### A look at band gap, electron affinity and ionisation energy in films with (001) faces

Here are 14 films with (001) faces, each with its band gap, electron affinity and ionisation energy. The numbers come from calculations with r2SCAN+rVV10, run in VASP 6.6.1. The atomic positions and cells come from an earlier relaxation with PBE.

```
crystal         crystal structure                   film  band gap (eV)  electron affinity (eV)  ionisation energy (eV)
Cs2CdF4(001)               I4/mmm                 22.3 Å          4.624                     1.2                     5.9
TiGe2O6(001)                   C2                 17.6 Å          4.462                     4.1                     8.5
SiO2(001)                       –  7 Å, O at the surface          4.067                     4.4                     8.4
Sr2ZrHfO6(001)             P2_1/c                  8.8 Å          4.026                     2.0                     6.0
MgS(001)                rock salt                 15.7 Å          3.398                     2.4                     5.8
ZrTiO4(001)                  P2_1                 10.3 Å          3.002                     1.5                     4.5
Ba2SnO4(001)               I4/mmm                 20.2 Å          2.787                     1.1                     3.9
MgTi2O5(001)                 Cmcm                 15.2 Å          2.611                     3.8                     6.4
KSbS2(001)                   C2/c                  5.9 Å          1.712                     3.4                     5.1
TiO2(001)                I4_1/amd                 12.1 Å          1.710                     4.8                     6.5
PbTe(001)               rock salt                 19.7 Å          1.316                     3.6                     4.9
SnO2(001)                  rutile                  6.5 Å          1.151                     6.1                     7.2
GeO2(001)                P4_2/mnm                  8.7 Å          0.935                     6.5                     7.5
LuN(001)                rock salt                 11.9 Å          0.605                     3.0                     3.6
```

The electron affinity and the ionisation energy mostly move together. A larger electron affinity usually comes with a higher ionisation energy. PbTe(001) and Sr2ZrHfO6(001) break the pattern. The electron affinity of PbTe(001), 3.6 eV, is larger than the 2.0 eV of Sr2ZrHfO6(001). Even so, its ionisation energy is lower: 4.9 eV against 6.0 eV. LuN(001) and Cs2CdF4(001) also go against the trend. LuN(001) has the larger electron affinity, at 3.0 eV against 1.2 eV. Yet its ionisation energy of 3.6 eV is lower than the 5.9 eV of Cs2CdF4(001). The 9 crystals that contain oxygen have a mean ionisation energy of 6.5 eV. The others average 5.1 eV. Of all the crystals here, TiGe2O6(001) has the highest ionisation energy, at 8.5 eV. LuN(001) has the lowest, at 3.6 eV.